# Crystals of three elements: extinction coefficient at 193 nm and effective electron mass

This table lists the extinction coefficient at 193 nm and effective electron mass of 15 crystals of three elements, as calculated with r2SCAN in VASP 6.6.1.

| crystal | structure | extinction coefficient at 193 nm | electron mass (mₑ) |
|---|---|---|---|
| BaTiO3 | P4mm | 0.75 | 0.67 |
| ZnGeO3 | R-3 | 0.35 | 0.25 |
| In6FeOs | Pmn2_1 | 2.48 | 0.78 |
| LaSO | Cmce | 1.22 | 0.67 |
| MgSiAs2 | I-42d | 2.45 | 0.35 |
| ZnGeO3 | R3c | 0.49 | 0.25 |
| Ba3In2O6 | I4/mmm | 0.86 | 0.36 |
| LaSeO | Cmce | 1.25 | 0.49 |
| MgAs2P2 | P2_1/c | 2.64 | 0.38 |
| Ge3PbTe4 | R3m | 1.90 | 0.21 |
| Be8S7O | Imm2 | 0.75 | 0.62 |
| SrSnO3 | Imma | 0.34 | 0.33 |
| CdSiAs2 | I-42d | 2.41 | 0.08 |
| Be4SO3 | Imma | 0.05 | 0.55 |
| SiC2N4 | Pn-3m | 1.28 | 1.21 |

No clear relation between extinction coefficient at 193 nm and effective electron mass can be seen in this table. Of the crystals in the table, 3 contain arsenic. Their mean extinction coefficient at 193 nm is 2.50, while the remaining ones average 0.98.